This memo covers 9 point defects in crystals that contain calcium. For each, distance to the site's neighbours and change in volume per atom were calculated with MACE-MPA-0, using MACE.

```
crystal     crystal structure                      defect  mean distance to neighbours (Å)  change in volume (%)
CaN2                   I4/mmm   C-doped, cell of 24 atoms                           1.2022                   0.7
CaZn3O4                  Amm2                     6.25% N                           2.0459                   0.3
CaGe2O5                  Pbam   P-doped, cell of 32 atoms                           2.2182                   5.3
CaO                 rock salt                    12.5% Ge                           2.6574                  12.7
CaMgSi2Ge2                R3m  Sn-doped, cell of 24 atoms                           2.6664                   2.0
SrCa3F8                 Pm-3m                     6.25% O                           2.6799                   0.3
Ca3InO                  Pm-3m                    16.7% Na                           2.7761                   0.1
CaIn2Si2                 P4mm                      25% La                           3.2557                   0.1
Ca3PbO                  Pm-3m  Cd-doped, cell of 40 atoms                           3.4440                   0.0
```

The distance to the site's neighbours ranges from 1.2022 Å for C-doped CaN2 to 3.4440 Å for Cd-doped Ca3PbO. Crystals with a larger change in volume per atom mostly have a smaller distance to the site's neighbours. CaO with 12.5% Ge and C-doped CaN2 do not fit. With 12.7 % against 0.7 %, CaO with 12.5% Ge has the larger change in volume per atom. Its distance to the site's neighbours, 2.6574 Å, is nonetheless larger than that of C-doped CaN2, 1.2022 Å.